# Single layers: effective electron mass and ionisation energy

For 8 single layers, the effective electron mass and ionisation energy were calculated with PBE, using ABINIT. The results are gathered in the table below.

```
crystal  electron mass (mₑ)  ionisation energy (eV)
InSe                  0.180                     5.9
GaN                   0.235                     5.3
GaTe                  0.281                     5.3
AlN                   0.498                     5.3
GePbO2                0.749                     4.6
GeSnO2                0.970                     5.3
SrGeO2                1.168                     3.3
BaGeO2                1.199                     3.0
```

Among the crystals in the table, InSe has the highest ionisation energy (5.9 eV), and BaGeO2 has the lowest ionisation energy (3.0 eV). The ionisation energy and the effective electron mass tend to move in opposite directions: where the ionisation energy is higher, the effective electron mass is mostly smaller. We should not read too much into this tendency. For GeSnO2 the ionisation energy is 5.3 eV and for GePbO2 it is 4.6 eV, so GeSnO2 has the higher ionisation energy. Its effective electron mass, however, is larger, at 0.970 mₑ against 0.749 mₑ. On average, the ionisation energy is 4.0 eV for the 4 crystals that contain germanium and 5.5 eV for the rest.